## Films that contain germanium and their ionisation energy and minimum direct gap

We worked through 6 films that contain germanium in VASP, computing the ionisation energy and minimum direct gap of each with rev-vdW-DF2, and the results went into the table below.

```
crystal                            film  ionisation energy (eV)  minimum direct gap (eV)
GePbS2(110)      8 Å, Ge at the surface                   5.505                     0.87
CdGeTe2(11-20)   8 Å, Cd at the surface                   5.102                     0.86
GeTe(100)       12 Å, Ge at the surface                   4.523                     0.81
GePbTe2(11-20)   8 Å, Pb at the surface                   4.375                     0.60
GePb2Se3(110)   13 Å, Ge at the surface                   5.438                     0.50
GeSnTe2(11-20)   8 Å, Sn at the surface                   4.240                     0.25
```

Looking down the minimum direct gap column, GePbS2(110) came out on top with 0.87 eV, while GeSnTe2(11-20) was at the other end with 0.25 eV. We saw minimum direct gap follow ionisation energy in the main, so that a higher ionisation energy usually went with a larger minimum direct gap. An exception we marked was GePb2Se3(110). Its ionisation energy of 5.438 eV was higher than the 4.523 eV of GeTe(100), but its minimum direct gap of 0.50 eV came out smaller than the 0.81 eV of GeTe(100).